For each of 16 indium-doped crystals, the file records the substitution energy, distance to the site's neighbours and change in volume per atom as calculated with PBE using the unnamed code.

| crystal | crystal structure | defect | substitution energy (eV) | mean distance to neighbours (Å) | change in volume (%) |
|---|---|---|---|---|---|
| Mg2SiGeO6 | R3 | In-doped, cell of 40 atoms | 6.17 | 2.1316 | 4.4 |
| SrTiO3 | R3m | In-doped, cell of 35 atoms | 7.12 | 2.1198 | 2.9 |
| Cu2GeSe3 | Imm2 | In-doped, cell of 30 atoms | -0.70 | 2.6384 | 1.1 |
| Y3Ti3Al2C2 | P4mm | In-doped, cell of 30 atoms | -0.18 | 3.1953 | 0.5 |
| TiNiSi2 | Pmmm | In-doped, cell of 32 atoms | 1.11 | 2.8066 | 2.8 |
| Ag6SnSb | Pmm2 | In-doped, cell of 32 atoms | -0.12 | 3.0145 | -0.3 |
| CaZn2Sb2 | P-3m1 | In-doped, cell of 30 atoms | 0.67 | 2.8961 | 1.8 |
| ZrHfTi2O8 | Pmm2 | In-doped, cell of 24 atoms | 6.63 | 2.1733 | 4.1 |
| SrHg | CsCl type | In-doped, cell of 32 atoms | 0.16 | 3.5064 | 0.4 |
| LiAl | Fd-3m | In-doped, cell of 32 atoms | 1.23 | 2.8407 | 3.0 |
| AlCu | C2/m | In-doped, cell of 30 atoms | 0.65 | 2.8355 | 1.7 |
| Sn4As3 | R-3m | In-doped, cell of 28 atoms | 0.04 | 2.8262 | -0.5 |
| HfGe2Sn | R3m | In-doped, cell of 28 atoms | -0.21 | 2.7199 | -0.1 |
| SrAl2GaSi | P-3m1 | In-doped, cell of 40 atoms | 0.43 | 2.8074 | 1.1 |
| SiC | P6_3mc | In-doped, cell of 32 atoms | 4.43 | 2.1322 | 3.2 |
| Si2Ge | Cm | In-doped, cell of 24 atoms | 1.11 | 2.5689 | 2.6 |

At 7.12 eV, the substitution energy of In-doped SrTiO3 is the highest in the table, whereas that of In-doped Cu2GeSe3, at -0.70 eV, is the lowest. There is a broad tendency for a larger change in volume per atom to go with a higher substitution energy. One counter-example is In-doped Cu2GeSe3, whose change in volume per atom of 1.1 % is larger than the -0.5 % of In-doped Sn4As3. Even so, its substitution energy is lower, at -0.70 eV compared with 0.04 eV. The 3 crystals that contain oxygen have a mean substitution energy of 6.64 eV. For the remaining entries the mean is 0.66 eV. Every defect in this data set is neutral, and the energies assume that atoms are exchanged with the pure elements.